Below, the effective hole mass, minimum direct gap, mean nearest-neighbour distance and effective electron mass of 15 crystals of three elements are shown. These values were obtained from PBE+D3 calculations in VASP.

```json
[
  {"crystal": "In5AsP4 (I-4)", "hole mass (mₑ)": 0.078, "minimum direct gap (eV)": 0.35, "mean nearest-neighbour distance (Å)": 2.5708, "electron mass (mₑ)": 0.029},
  {"crystal": "ZnCd3Te4 (P-43m)", "hole mass (mₑ)": 0.161, "minimum direct gap (eV)": 0.79, "mean nearest-neighbour distance (Å)": 2.7260, "electron mass (mₑ)": 0.065},
  {"crystal": "ZnGeN2 (R-3m)", "hole mass (mₑ)": 0.631, "minimum direct gap (eV)": 1.02, "mean nearest-neighbour distance (Å)": 2.0876, "electron mass (mₑ)": 0.412},
  {"crystal": "Ga4AsP3 (Amm2)", "hole mass (mₑ)": 0.172, "minimum direct gap (eV)": 1.23, "mean nearest-neighbour distance (Å)": 2.3789, "electron mass (mₑ)": 0.116},
  {"crystal": "MgZnTe2 (P3m1)", "hole mass (mₑ)": 0.309, "minimum direct gap (eV)": 1.44, "mean nearest-neighbour distance (Å)": 2.6901, "electron mass (mₑ)": 0.125},
  {"crystal": "BiHS (P4/nmm)", "hole mass (mₑ)": 0.493, "minimum direct gap (eV)": 1.45, "mean nearest-neighbour distance (Å)": 2.5821, "electron mass (mₑ)": 0.168},
  {"crystal": "B2SbP (R3m)", "hole mass (mₑ)": 0.256, "minimum direct gap (eV)": 1.48, "mean nearest-neighbour distance (Å)": 2.0302, "electron mass (mₑ)": 0.314},
  {"crystal": "Na3BrO (Pm-3m)", "hole mass (mₑ)": 1.431, "minimum direct gap (eV)": 1.94, "mean nearest-neighbour distance (Å)": 2.4726, "electron mass (mₑ)": 0.301},
  {"crystal": "Na3IO (Pm-3m)", "hole mass (mₑ)": 1.258, "minimum direct gap (eV)": 2.11, "mean nearest-neighbour distance (Å)": 2.5354, "electron mass (mₑ)": 0.268},
  {"crystal": "Al2AsP (R3m)", "hole mass (mₑ)": 0.310, "minimum direct gap (eV)": 2.14, "mean nearest-neighbour distance (Å)": 2.4015, "electron mass (mₑ)": 0.331},
  {"crystal": "Mg4CdO5 (Immm)", "hole mass (mₑ)": 1.803, "minimum direct gap (eV)": 2.80, "mean nearest-neighbour distance (Å)": 2.1023, "electron mass (mₑ)": 0.320},
  {"crystal": "ZnSiN2 (R-3m)", "hole mass (mₑ)": 0.673, "minimum direct gap (eV)": 2.83, "mean nearest-neighbour distance (Å)": 1.9892, "electron mass (mₑ)": 0.431},
  {"crystal": "AlGa3O6 (R3)", "hole mass (mₑ)": 1.528, "minimum direct gap (eV)": 3.33, "mean nearest-neighbour distance (Å)": 1.9167, "electron mass (mₑ)": 0.267},
  {"crystal": "Mg4ZnO5 (Immm)", "hole mass (mₑ)": 2.181, "minimum direct gap (eV)": 3.55, "mean nearest-neighbour distance (Å)": 2.1028, "electron mass (mₑ)": 0.335},
  {"crystal": "CaMg4O5 (Immm)", "hole mass (mₑ)": 0.833, "minimum direct gap (eV)": 4.18, "mean nearest-neighbour distance (Å)": 2.1100, "electron mass (mₑ)": 0.348}
]
```

Of all entries, the minimum direct gap of CaMg4O5 is largest (4.18 eV). That of In5AsP4 is smallest (0.35 eV). The effective hole mass and the minimum direct gap tend to rise together. A larger effective hole mass is mostly found with a larger minimum direct gap. Against this tendency, the minimum direct gap of ZnGeN2 (1.02 eV) is smaller than that of B2SbP (1.48 eV), although ZnGeN2 has a larger effective hole mass (0.631 mₑ against 0.256 mₑ). Mg4CdO5 and CaMg4O5 form a further exception. Effective hole mass: 1.803 mₑ for Mg4CdO5, 0.833 mₑ for CaMg4O5. So the larger effective hole mass belongs to Mg4CdO5. Minimum direct gap: 2.80 eV for Mg4CdO5, 4.18 eV for CaMg4O5. Against the tendency, the minimum direct gap of Mg4CdO5 is smaller. The crystals that contain oxygen number 6. A mean minimum direct gap of 2.98 eV is found for them, against 1.41 eV for the rest.